### A table of minimum direct gaps for crystals that contain lutetium

Using HSE06 in VASP, we obtained the minimum direct gaps of 7 crystals that contain lutetium. The table shows them. The structures come from an earlier relaxation with r2SCAN. The column for mean atomic mass is derived from the formula rather than calculated.

| crystal | structure | mean atomic mass (u) | minimum direct gap (eV) |
|---|---|---|---|
| LuScAl2O6 | P2_1/c | 37.0 | 4.776 |
| LuVO4 | I4_1/amd | 48.3 | 4.482 |
| LuNbO4 | P-4m2 | 55.3 | 3.448 |
| LaLuY2O6 | Pm | 58.8 | 5.525 |
| LaLu2AlO6 | Pmn2_1 | 61.2 | 5.206 |
| LuYO3 | Pnma | 62.4 | 6.111 |
| Lu2TaNbO8 | P2 | 62.6 | 5.238 |

- For minimum direct gap, LuYO3 stands at the top with 6.111 eV. LuNbO4 stands at the bottom with 3.448 eV.
- Minimum direct gap and mean atomic mass mostly rise together. A larger minimum direct gap usually comes with a higher mean atomic mass.
- An exception is LuScAl2O6. Its minimum direct gap of 4.776 eV is larger than the 3.448 eV of LuNbO4. Its mean atomic mass of 37.0 u is lower than the 55.3 u of LuNbO4.